# Crystals of three elements: calculated formation energy, density and volume per atom

Calculations with MS2, run in VASP, gave the formation energy, density and volume per atom of 8 crystals of three elements, which are listed in the table.

```
crystal	formation energy (eV/atom)	density (g/cm³)	volume per atom (Å³)
ZrHf3O8 (P-42m)	-3.67	9.514	11.0
TaVO5 (P2/m)	-2.55	6.600	11.2
MgWN2 (P6_3/mmc)	-0.99	10.220	9.6
ThRu2Ge2 (I4/mmm)	-0.73	10.756	17.9
ThGa2Ru2 (I4/mmm)	-0.52	10.744	17.7
ThPd2H2 (P6/mmm)	-0.49	11.201	13.3
LiGa2Ru (Heusler)	-0.37	7.727	13.3
ThRu2Pb2 (I4/mmm)	0.11	12.720	22.2
```

The volume per atom ranged from 9.6 Å³ for MgWN2 to 22.2 Å³ for ThRu2Pb2, so these two crystals had the smallest and the largest volume per atom in the set. Crystals with a larger volume per atom mostly had a higher formation energy as well. ThRu2Ge2 did not follow this tendency. Its volume per atom was larger than that of LiGa2Ru (17.9 Å³ against 13.3 Å³), yet its formation energy was lower, at −0.73 eV/atom against −0.37 eV/atom.